Table of density, volume per atom and formation energy for crystals that contain nickel

The table below lists the density, volume per atom and formation energy of 11 crystals that contain nickel. All values were calculated with MACE-MPA-0 in MACE.

```
crystal,density (g/cm³),volume per atom (Å³),formation energy (eV/atom)
Al4CoNi2Pt (P4/mmm),7.93,12.55,-0.72
Co3NiSi3Ge (R3),7.25,11.23,-0.47
TiNi2MoSi4 (P2/m),5.87,13.22,-0.42
Al5Ni4Cu (P-6m2),5.70,12.62,-0.39
Ni4SiGe3 (I4mm),7.79,12.80,-0.24
Al4Ni (R-3m),3.72,14.88,-0.18
InNi2CuSb (P3m1),8.55,16.21,-0.11
InNi2Sb (P2_1),8.75,16.80,-0.04
Fe5Ni3Pt2 (R-3m),10.82,12.97,0.01
Fe7Ni2 (P-31m),8.02,11.70,0.07
Co2NiRu (Cmmm),9.72,11.86,0.15
```

The formation energy and the density tend to go together here. Where the formation energy is higher, the density is mostly higher as well. One exception is Al4Ni. Its formation energy is higher than that of Al4CoNi2Pt (-0.18 eV/atom against -0.72 eV/atom), yet its density is lower (3.72 g/cm³ against 7.93 g/cm³). Among these crystals the density is highest for Fe5Ni3Pt2 and lowest for Al4Ni, with values of 10.82 g/cm³ and 3.72 g/cm³.